### Minimum optical phonon frequency and density of crystals that contain carbon

Below are 9 crystals that contain carbon with their minimum optical phonon frequency and density. The values come from PET-OMat-S calculations run in UPET.

| crystal | structure | min. optical phonon at Γ (cm⁻¹) | density (g/cm³) |
|---|---|---|---|
| TaMnC2 | Amm2 | -78.2 | 11.3 |
| HfNb4C5 | R-3m | 92.0 | 8.7 |
| Si4GeSn2C5 | P3m1 | 57.0 | 4.8 |
| HfW3C2N2 | Pmm2 | -129.7 | 14.8 |
| TiNb5C5 | Cm | 171.2 | 7.1 |
| Ta3Mo3C4 | P3m1 | 15.4 | 11.8 |
| VBC | P-6m2 | 232.1 | 5.3 |
| Hf3Ge2SnC2 | P3m1 | -26.0 | 8.4 |
| TiTaVC3 | P3m1 | 134.5 | 8.6 |

Among these crystals, HfW3C2N2 has the highest density (14.8 g/cm³) and Si4GeSn2C5 the lowest density (4.8 g/cm³). There is a broad trend in the table. A higher density tends to go with a lower minimum optical phonon frequency, though not in every case. Not every crystal fits. HfNb4C5 has the higher density (8.7 g/cm³, against 8.4 g/cm³ for Hf3Ge2SnC2) but the higher minimum optical phonon frequency (92.0 cm⁻¹, against -26.0 cm⁻¹). In the phonon table, imaginary frequencies are given as negative numbers. A structure with such a frequency is not stable in this form.